## The estimated Vickers hardness and longitudinal speed of sound of crystals of space group I-4 that contain phosphorus from calculation

I ran MACE-MPA-0 calculations in MACE 0.3.16 for 10 crystals of space group I-4 that contain phosphorus, and the table gives their estimated Vickers hardness and longitudinal speed of sound.

| crystal | estimated Vickers hardness (GPa) | longitudinal speed of sound (km/s) |
|---|---|---|
| In5SbP4 | 3.82 | 4.4 |
| Al5SbP4 | 6.35 | 7.1 |
| In4SbAs2P | 3.02 | 3.9 |
| InB4Sb4P | 4.89 | 4.8 |
| Ga4InP5 | 6.12 | 5.6 |
| AlGa4P5 | 6.31 | 6.2 |
| Ga4InSb4P | 3.87 | 4.0 |
| Al4SbAs2P | 5.32 | 5.9 |
| Al4Sb2AsP | 4.88 | 5.4 |
| Ga5SbP4 | 6.38 | 5.4 |

Of the crystals in the table, Al5SbP4 has the highest longitudinal speed of sound, at 7.1 km/s, and In4SbAs2P has the lowest longitudinal speed of sound, at 3.9 km/s. Crystals with a higher longitudinal speed of sound mostly have a higher estimated Vickers hardness as well. Al4SbAs2P does not follow this: its longitudinal speed of sound is higher than that of Ga5SbP4 (5.9 km/s against 5.4 km/s), yet its estimated Vickers hardness is lower (5.32 GPa against 6.38 GPa). Along Al5SbP4 7.1 km/s, Ga5SbP4 5.4 km/s, In5SbP4 4.4 km/s, where one element moves down its group, the longitudinal speed of sound falls step by step. The 4 crystals that contain aluminium have a mean longitudinal speed of sound of 6.2 km/s, the others a mean of 4.7 km/s.